Using PBE within VASP 6.6.1, we calculated the density and volume per atom of 9 elemental crystals. The results are collected in the table.

```
crystal  structure  density (g/cm³)  volume per atom (Å³)
Si           I2_13             2.23                  20.9
K               P1             0.88                  74.1
Cs           Pm-3m             1.72                 128.0
Sn          P6_422             5.97                  33.0
Co            Cmmm             7.57                  12.9
Ru            Cmce            11.59                  14.5
Os            Cmcm            20.48                  15.4
Se           Im-3m             5.22                  25.1
Ga           P-6m2             5.44                  21.3
```

In general, the density is lower where the volume per atom is larger, although the relation is not strict. This tendency is not without exceptions. Although Sn has the larger volume per atom (33.0 Å³ against 20.9 Å³ for Si), its density of 5.97 g/cm³ is higher than that of Si, 2.23 g/cm³. For Sn the mean atomic mass is 118.7 u, whereas for Si it is 28.1 u. This difference outweighs the larger volume per atom of Sn, which is consequently the denser crystal. The volume per atom ranges from 12.9 Å³ for Co to 128.0 Å³ for Cs.